Table of volume per atom, formation energy and density, calculated with PBEsol in GPAW 26.7.0, covering 9 crystals of space group P6/mmm. Unlike the other columns, the mean atomic mass follows from the formula alone.

\begin{tabular}{lrrrr}
\hline
crystal & volume per atom (Å³) & formation energy (eV/atom) & density (g/cm³) & mean atomic mass (u) \\
\hline
LaPd5 & 18.000 & -0.545 & 10.3 & 112 \\
YPt5 & 17.739 & -0.654 & 16.6 & 177 \\
NiSn & 16.773 & -0.283 & 8.8 & 89 \\
YMn2Al3 & 16.788 & -0.257 & 4.6 & 47 \\
BaLaAl2Si2 & 25.147 & -0.404 & 4.3 & 64 \\
YPd4B & 15.542 & -0.643 & 9.4 & 88 \\
YPt4B & 15.849 & -0.776 & 15.4 & 147 \\
CeZn2 & 18.998 & -0.247 & 7.9 & 90 \\
YNi4B & 11.982 & -0.514 & 7.7 & 56 \\
\hline
\end{tabular}

There is a general tendency here for a higher density to go with a lower formation energy. The trend fails for CeZn2 and BaLaAl2Si2. Although the density of CeZn2 is higher (7.9 g/cm³, against 4.3 g/cm³), its formation energy is higher, at -0.247 eV/atom against -0.404 eV/atom. Mean formation energy: -0.644 eV/atom for the 3 crystals that contain boron, -0.398 eV/atom for the rest.